I've put the outward shift of the neighbours and defect formation energy of 17 point defects in crystals that contain sulfur into the table below. The figures come from SevenNet-0 calculations run in SevenNet 0.13.0.

```
crystal,crystal structure,defect,mean outward shift of neighbours (Å),defect formation energy (eV)
ScInS3,P6_3/mmc,"S vacancy (4-fold site), cell of 29 atoms",0.394,0.8
ZnCd3Se2S2,R3m,"S vacancy (next to 3 Cd and 1 Zn), cell of 31 atoms",0.305,2.4
B2CS,R3m,"S-on-C antisite, cell of 28 atoms",0.276,-0.4
MgS,P3m1,"Mg vacancy (site 3 of 8), cell of 63 atoms",0.187,5.1
WS2,–,"W-on-S antisite, sheet, cell of 36 atoms",0.169,3.2
Zn2Cd2SeS3,P3m1,"Cd-on-Zn antisite (site 3 of 4), cell of 48 atoms",0.157,0.2
ThSO,P4/nmm,"O vacancy, cell of 23 atoms",0.133,5.7
CaGa2S4,Cccm,"Ca vacancy, cell of 27 atoms",0.099,5.7
PtS2,–,"S-on-Pt antisite, sheet, cell of 36 atoms",0.037,1.5
NaCrSeS,R3m,"Na vacancy, cell of 27 atoms",0.005,1.7
Zn2SeS,R3m,"Zn vacancy (next to 3 S and 1 Se), cell of 27 atoms",-0.004,2.6
Zn4SO3,P-43m,"O vacancy, cell of 31 atoms",-0.050,3.8
Nb2CS,P6_3/mmc,"S vacancy, cell of 31 atoms",-0.114,1.9
ZnCd5Se3S3,P3m1,"Cd vacancy (site 2 of 5), cell of 35 atoms",-0.249,2.8
Ga2NiS4,–,"S vacancy (4-fold site), sheet, cell of 27 atoms",-0.284,0.8
CuS,P6_3/mmc,"S vacancy (5-fold site), cell of 35 atoms",-0.466,2.4
LiHS,Pmc2_1,"S vacancy (site 1 of 2), cell of 23 atoms",-1.396,2.3
```

The S vacancy in ScInS3 has the largest outward shift of the neighbours in the table, at 0.394 Å, and the S vacancy in LiHS the smallest, at −1.396 Å. As far as this table goes, knowing the defect formation energy of a crystal tells you little about its outward shift of the neighbours.